# Films with (100) faces: surface energy and mean nearest-neighbour distance

The following table covers 18 films with (100) faces. The surface energy and mean nearest-neighbour distance given there were calculated in the chgnet package with CHGNet 0.3.0.

```
crystal        crystal structure    film  surface energy (J/m²)  mean nearest-neighbour distance (Å)
NiCu(100)                   C2/m   6.2 Å                    1.6                                 2.44
SnO2(100)                 rutile  12.1 Å                    0.9                                 2.06
MnP(100)                    Pnma   5.1 Å                    1.4                                 2.27
CaMnSn(100)               P4/nmm   6.7 Å                    0.6                                 2.88
Zr2N(100)                 rutile  13.4 Å                    1.2                                 2.23
NbO2(100)                   C2/m   6.2 Å                    0.9                                 1.94
Sc2GeTe4(100)              I-4m2   5.8 Å                    0.1                                 2.78
In2O3(100)                  C2/m  17.4 Å                    0.6                                 2.11
FeNi(100)                   C2/m   8.2 Å                    1.1                                 2.49
TiSiGe(100)                 C2/m  13.7 Å                    0.8                                 2.57
SrCu2O3(100)                Cmmm   6.0 Å                    0.6                                 2.01
Y3Ru(100)                   Pnma   3.6 Å                    1.0                                 2.79
SnSiO4(100)               Pmn2_1   4.4 Å                    1.1                                 1.74
PrAg2Si2(100)             I4/mmm   4.2 Å                    0.7                                 2.58
Ag3Sn(100)                  Pmmn   9.6 Å                    0.3                                 2.94
NaTaO3(100)                 Cmcm   3.6 Å                    0.4                                 1.98
GeSn2C(100)               Pmn2_1   7.8 Å                    0.5                                 2.28
NiPt(100)                   C2/m   4.4 Å                    1.3                                 2.54
```

The surface energy ranges from 0.1 J/m² for Sc2GeTe4(100) to 1.6 J/m² for NiCu(100). There is no evident connection between the surface energy and the mean nearest-neighbour distance among these crystals.